Table of mean nearest-neighbour distance and formation energy for crystals of three elements

11 crystals of three elements were calculated with r2SCAN in the unnamed code. The table gives their mean nearest-neighbour distance and formation energy.

```
crystal           structure  mean nearest-neighbour distance (Å)  formation energy (eV/atom)
AlWO4                P2_1/c                                1.908                     -2.5643
ZnAgF3     cubic perovskite                                2.157                     -1.9937
Zr3Ti3C4               P3m1                                2.183                     -0.8105
Ni3RuSi8              Pm-3m                                2.347                     -0.3796
Ni2SeS                P-6m2                                2.412                     -0.2964
Al3Ni2Cu3              P4mm                                2.466                     -0.2162
TiTaGe                P-62m                                2.602                     -0.5272
Zr3HfS8                Pmmm                                2.696                     -1.5103
TaNbAl6              P4/nmm                                2.711                     -0.4298
YPtSn          half-Heusler                                2.866                     -1.1411
CaLiPb                P-6m2                                3.006                     -0.6024
```

Of all entries, CaLiPb reaches the largest mean nearest-neighbour distance (3.006 Å), while AlWO4 has the smallest (1.908 Å). In this set, formation energy shows no clear dependence on mean nearest-neighbour distance.